Computed maximum atomic spin moment and gap between filled and empty levels of point defects in crystals that contain silicon

We calculated the maximum atomic spin moment and gap between filled and empty levels of 9 point defects in crystals that contain silicon with PBE, using Quantum ESPRESSO 7.5, and collected the results in the table below. The crystal structures had been relaxed with PBEsol before these calculations.

| crystal | crystal structure | defect | max. spin moment of an atom (μB) | gap between filled and empty levels (eV) |
|---|---|---|---|---|
| Si3Ge3N8 | Pm | Ge vacancy (site 3 of 3), cell of 27 atoms | 0.68 | 0.000 |
| Si2GeN4 | Pm | Ge vacancy (site 1 of 2), cell of 27 atoms | 0.66 | 0.000 |
| Si2GeO6 | C2 | 16.7% N | 0.54 | 0.949 |
| Zr3Si3N8 | R3 | C-doped, cell of 28 atoms | 0.39 | 0.915 |
| Y2Si2O7 | P2_1/c | 25% Zr | 0.38 | 0.234 |
| La2SiO5 | P2_1/c | Sb-doped, cell of 32 atoms | 0.24 | 0.574 |
| Mg2SiGeO6 | R3 | Mg-on-Ge antisite, cell of 40 atoms | 0.15 | 0.000 |
| Si3GeO8 | P-4 | B-doped, cell of 24 atoms | 0.15 | 0.000 |
| Si3N4 | P6_3/m | S-doped, cell of 28 atoms | 0.07 | 0.640 |

For the 5 crystals that contain germanium, the mean gap between filled and empty levels came to 0.190 eV. For the remaining crystals it came to 0.591 eV. The gap between filled and empty levels and the maximum atomic spin moment did not follow each other in any evident way.